For 10 crystals of space group I4/mmm, I calculated the Debye temperature, minimum optical phonon frequency and Young's modulus with PBE, using VASP 6.6.1. The values are collected below.

```
crystal   elastic Debye temperature (K)  min. optical phonon at Γ (cm⁻¹)  Young's modulus (GPa)
SnPb4Se5                         205.04                              -48                  69.61
BaAg2Se2                         185.55                               46                  47.54
Fe2Ni                            364.97                              161                 135.03
Ni2RuSi6                         418.48                              115                 125.88
TiAl2                            411.74                              203                  90.85
Ba2SnO4                          365.77                               84                 130.45
HfTi2CN2                         710.50                              183                 445.98
TaAl3                            508.57                              157                 246.61
TiAl3                            664.07                              195                 205.32
SrGa2Pd2                         170.91                               62                  38.24
```

There is a general tendency for the Debye temperature to be higher in crystals whose minimum optical phonon frequency is higher, with some departures. This does not hold for Fe2Ni and Ni2RuSi6. Although the minimum optical phonon frequency of Fe2Ni is higher (161 cm⁻¹ compared with 115 cm⁻¹), its Debye temperature is lower (364.97 K compared with 418.48 K). The minimum optical phonon frequency ranges from -48 cm⁻¹ for SnPb4Se5 to 203 cm⁻¹ for TiAl2. Any negative entry among the phonon frequencies represents an imaginary mode. Its presence means that this form of the structure is not stable.